**Calculated formation energy, maximum zone-centre phonon frequency without LO shift, mean nearest-neighbour distance and shear modulus, crystals of space group Pm that contain phosphorus**

We calculate formation energy, maximum zone-centre phonon frequency without LO shift, mean nearest-neighbour distance and shear modulus for 11 crystals of space group Pm that contain phosphorus with MACE-MPA-0, running MACE, and list the results below.

```
crystal,formation energy (eV/atom),"max. phonon at Γ, no LO shift (cm⁻¹)",mean nearest-neighbour distance (Å),shear modulus (GPa)
FeCo4W3P4,-0.4733,414.90,2.2531,101
Fe3Rh3AsP2,-0.4516,368.45,2.3394,61
AlGa7Sb2P6,-0.3294,420.56,2.4189,36
AlGa2As2P,-0.4263,389.51,2.4223,38
Ga5InAs3P3,-0.3558,348.00,2.4219,36
In4SbAs2P,-0.1871,281.14,2.6586,19
InBAsP,0.0856,438.14,2.2070,23
Fe3Ir3AsP2,-0.2416,375.85,2.3071,58
InB3Sb2P2,0.1546,564.36,2.0887,25
Si3P2N2,-0.3267,576.80,1.9312,24
Ga6As4PN,-0.2789,457.18,2.2971,34
```

The shear modulus and the formation energy tend to move in opposite directions: a higher shear modulus usually comes with a lower formation energy. Fe3Ir3AsP2 and AlGa7Sb2P6 do not fit the tendency. With the higher shear modulus (58 GPa against 36 GPa), Fe3Ir3AsP2 still has the higher formation energy (−0.2416 eV/atom against −0.3294 eV/atom). The shear modulus spans from 19 GPa for In4SbAs2P to 101 GPa for FeCo4W3P4. Calculations of this kind leave open whether every crystal here can be made. Some of them exist only on paper.